Sheets that contain oxygen: density of states near the Fermi level and work function

The table lists the density of states near the Fermi level and work function of 15 sheets that contain oxygen. All values were calculated with PBE+D3(BJ) in GPAW.

| crystal | form | DOS within 0.2 eV of the Fermi level (states/eV per atom) | work function (eV) |
|---|---|---|---|
| NbO2 | single layer | 0.78 | 7.0 |
| VBrO | 2 layers | 0.77 | 4.9 |
| V2CO2 | single layer | 0.76 | 5.3 |
| VClO | single layer | 0.76 | 5.2 |
| CrCo3O8 | 2 layers | 0.76 | 7.5 |
| MnCo2O6 | 2 layers | 0.75 | 7.7 |
| CoO2 | turned 180°, O over O | 0.74 | 7.6 |
| Mn2FeO6 | single layer | 0.54 | 7.2 |
| TiClO | single layer | 0.53 | 5.1 |
| MoSO | single layer | 0.52 | 5.2 |
| CrNiO4 | 2 layers | 0.44 | 7.3 |
| CuSnO2 | 3 layers | 0.33 | 5.1 |
| Mn3CrO8 | 2 layers | 0.32 | 7.1 |
| VMn3O8 | 2 layers | 0.27 | 6.6 |
| RuCl2O | 3 layers | 0.25 | 5.7 |

There is no clear link between the density of states near the Fermi level and the work function in these data. MnCo2O6 has the largest work function in the table, 7.7 eV. VBrO has the smallest work function, 4.9 eV. The density of states near the Fermi level is almost equal for Mn2FeO6 (0.54 states/eV per atom) and TiClO (0.53 states/eV per atom). The work function is not: 7.2 eV against 5.1 eV. Of the crystals listed, 3 contain cobalt. Mean work function: 7.6 eV. Mean for the remainder: 6.0 eV.